Calculated defect formation energy, outward shift of the neighbours and maximum shift of a host atom of germanium vacancies

The table below lists the defect formation energy, outward shift of the neighbours and maximum shift of a host atom of 8 germanium vacancies, as calculated with PET-OMat-S in UPET 0.3.1.

| crystal | crystal structure | defect | defect formation energy (eV) | mean outward shift of neighbours (Å) | max. shift of a host atom (Å) |
|---|---|---|---|---|---|
| Si3Ge3N8 | Pm | Ge vacancy (site 2 of 3), cell of 27 atoms | 8.77 | 0.08 | 0.223 |
| Zr2SiGeS2 | P-4m2 | Ge vacancy, cell of 23 atoms | 1.90 | −0.04 | 0.098 |
| Ta2SiGe | Pmm2 | Ge vacancy, cell of 31 atoms | 2.12 | −0.07 | 0.192 |
| Si7Ge | P-43m | Ge vacancy, cell of 31 atoms | 3.66 | −0.29 | 0.293 |
| Si2Ge3 | R-3m | Ge vacancy (next to 4 Si), cell of 29 atoms | 3.44 | −0.31 | 0.626 |
| Si5Ge7 | Cm | Ge vacancy (site 7 of 7), cell of 35 atoms | 3.25 | −0.34 | 0.470 |
| Si9Ge5 | R3m | Ge vacancy (site 3 of 5), cell of 41 atoms | 2.22 | −0.34 | 0.396 |
| Si7Ge2C | Cm | Ge vacancy (next to 2 Ge and 2 Si), cell of 29 atoms | 1.78 | −0.36 | 0.614 |

The maximum shift of a host atom is largest for the Ge vacancy in Si2Ge3, at 0.626 Å, and smallest for the Ge vacancy in Zr2SiGeS2, at 0.098 Å. In general, the outward shift of the neighbours decreases as the maximum shift of a host atom increases, although the correspondence is not strict. One departure concerns the Ge vacancy in Si2Ge3 and the Ge vacancy in Si5Ge7. With a maximum shift of a host atom of 0.626 Å, the Ge vacancy in Si2Ge3 exceeds the Ge vacancy in Si5Ge7 (0.470 Å), while its outward shift of the neighbours, at −0.31 Å, is larger than that of the Ge vacancy in Si5Ge7, at −0.34 Å.